For 8 crystals of three elements, the table reports elastic constant C13, Young's modulus and elastic constant C12 as obtained from calculations with PET-OMAD-S. These calculations were carried out in UPET.

| crystal | structure | C13 (GPa) | Young's modulus (GPa) | C12 (GPa) |
|---|---|---|---|---|
| ScAlN2 | P-4m2 | 138.2 | 164 | 73.20 |
| TiZnO3 | R-3 | 114.5 | 147 | 169.69 |
| BaTiO3 | R3m | 36.9 | 139 | 72.88 |
| Al4CuRh | P4/mmm | 85.0 | 134 | 39.26 |
| CaGa2P2 | P6_3/mmc | 33.6 | 112 | 39.43 |
| Ta3Nb3Pb2 | R32 | 142.2 | 110 | 126.70 |
| Sr6GaP5 | P6_3/mcm | 21.6 | 56 | 17.43 |
| Ga2In5Sb7 | R3m | 25.4 | 55 | 25.93 |

In most cases, a higher elastic constant C13 goes with a higher elastic constant C12. ScAlN2 runs against this tendency when compared with TiZnO3. Its elastic constant C13 is higher, with 138.2 GPa as opposed to 114.5 GPa. Its elastic constant C12, however, is lower, with 73.20 GPa as opposed to 169.69 GPa. TiZnO3 shows the highest elastic constant C12 in the table, with 169.69 GPa. Sr6GaP5 lies at the other end, with 17.43 GPa. A mean elastic constant C12 of 27.60 GPa is found for the 3 crystals that contain gallium. The other crystals give a mean of 96.35 GPa.